For 9 crystals that contain hafnium, the densities of states near the Fermi level given here were obtained from PW91 calculations carried out with FLEUR MaX-R8.1. Each structure entered these calculations after a prior relaxation with r2SCAN. The mean atomic mass needs no calculation of the crystal and is obtained from the formula alone.

| crystal | DOS within 0.2 eV of the Fermi level (states/eV per atom) | mean atomic mass (u) |
|---|---|---|
| Hf2P (P-62m) | 0.668 | 129.3 |
| HfRhGe (P-62m) | 0.652 | 118.0 |
| HfRhSi (P-62m) | 0.594 | 103.2 |
| Hf2TiMoSi4 (Pmmm) | 0.609 | 76.6 |
| HfMo2CN2 (P3m1) | 0.513 | 68.4 |
| Zr2HfCN2 (P3m1) | 0.292 | 66.8 |
| HfTiN2 (C2/m) | 0.403 | 63.6 |
| ZrHf2Ti2N5 (Imm2) | 0.392 | 61.4 |
| HfTi2CN2 (P3m1) | 0.366 | 52.4 |

At one end of the range stands Hf2P, whose density of states near the Fermi level of 0.668 states/eV per atom is the highest in the table, and at the other end Zr2HfCN2, with 0.292 states/eV per atom. In general, a higher mean atomic mass goes along with a higher density of states near the Fermi level in this set. Zr2HfCN2 and ZrHf2Ti2N5 go against this: Zr2HfCN2 has the higher mean atomic mass of the two (66.8 u against 61.4 u), yet its density of states near the Fermi level is lower (0.292 states/eV per atom against 0.392 states/eV per atom). A mean density of states near the Fermi level of 0.393 states/eV per atom is found for the 5 crystals that contain nitrogen, against 0.631 states/eV per atom for all other entries.